Calculations with PBEsol in Quantum ESPRESSO gave the density and volume per atom of 15 crystals of space group P4mm that contain carbon. The table shows the results. The column for mean atomic mass does not come from the calculations. It is taken from the formula.

| crystal | density (g/cm³) | mean atomic mass (u) | volume per atom (Å³) |
|---|---|---|---|
| Li2Mg2CS | 1.878 | 17.8 | 15.707 |
| Na2Mg2CS | 2.137 | 23.1 | 17.955 |
| YMg2PC | 3.381 | 36.1 | 17.730 |
| Mg2Ag2CS | 4.906 | 51.4 | 17.397 |
| Ca2LaPC | 3.556 | 52.4 | 24.470 |
| ZrNbCN | 7.592 | 52.5 | 11.492 |
| ZrNb5CN5 | 8.165 | 53.2 | 10.809 |
| Nb3Mo3CN5 | 8.790 | 54.1 | 10.211 |
| Nb3Ru3CN5 | 9.102 | 55.3 | 10.095 |
| TiCr2WC2 | 9.351 | 60.0 | 10.647 |
| HfNb5CN5 | 9.325 | 60.4 | 10.759 |
| Al2TlAsC | 5.686 | 69.1 | 20.168 |
| YCd2PC | 6.117 | 71.3 | 19.367 |
| Hf3Nb3CN5 | 11.210 | 74.7 | 11.063 |
| Ta3Nb3CN5 | 11.825 | 75.3 | 10.575 |

The volume per atom and the density tend to move in opposite directions. A larger volume per atom usually goes with a lower density. Al2TlAsC and Li2Mg2CS go against this trend. Al2TlAsC has the larger volume per atom of the two, 20.168 Å³ against 15.707 Å³. Yet its density is higher: 5.686 g/cm³ against 1.878 g/cm³. Al2TlAsC has the larger volume per atom, yet it is denser than Li2Mg2CS. Its atoms are heavier on average, at 69.1 u against 17.8 u. That accounts for the difference.